Calculations with PBEsol in Quantum ESPRESSO gave the ionisation energy, minimum direct gap, mean nearest-neighbour distance and electron affinity of the 11 films with (001) faces that contain sulfur shown below.

```
crystal        crystal structure                     film  ionisation energy (eV)  minimum direct gap (eV)  mean nearest-neighbour distance (Å)  electron affinity (eV)
PbSO3(001)                  Pnma                   10.2 Å                   6.046                    3.499                                 1.74                     2.6
MgS(001)                       –  10 Å, Mg at the surface                   5.588                    3.276                                 2.55                     2.7
Si5S2O8(001)                   –    9 Å, S at the surface                   7.060                    2.921                                 1.66                     4.2
Hf3S2O4(001)                   –    8 Å, S at the surface                   6.694                    2.084                                 2.12                     5.0
ZrGeSO3(001)                   –   10 Å, S at the surface                   6.022                    1.554                                 1.91                     4.9
ZrS2(001)                 P2_1/c                    9.3 Å                   5.372                    1.198                                 2.45                     4.3
Cu2S(001)               P4_32_12                   10.4 Å                   4.624                    1.113                                 2.22                     3.6
SnS2(001)                  Fd-3m                    7.8 Å                   5.992                    1.010                                 2.52                     5.0
PbS(001)               rock salt                   14.7 Å                   4.312                    0.684                                 2.83                     3.6
MgSnS2(001)                    –  10 Å, Sn at the surface                   4.283                    0.624                                 2.58                     3.7
Os3Se4S2(001)                  –    9 Å, S at the surface                   4.956                    0.244                                 2.36                     4.7
```

Of all entries, PbS(001) has the largest mean nearest-neighbour distance, at 2.83 Å. Si5S2O8(001) has the smallest, at 1.66 Å. Crystals with a higher ionisation energy tend to have a smaller mean nearest-neighbour distance. MgS(001) and Cu2S(001) depart from this. MgS(001) has the higher ionisation energy (5.588 eV against 4.624 eV), yet its mean nearest-neighbour distance is larger (2.55 Å against 2.22 Å). Likewise, the ionisation energy of SnS2(001) is higher than that of Os3Se4S2(001) (5.992 eV against 4.956 eV), but its mean nearest-neighbour distance, at 2.52 Å, is larger than that of Os3Se4S2(001) (2.36 Å). With almost equal ionisation energies, 6.022 eV for ZrGeSO3(001) and 5.992 eV for SnS2(001), the two crystals still differ markedly in mean nearest-neighbour distance: 1.91 Å against 2.52 Å.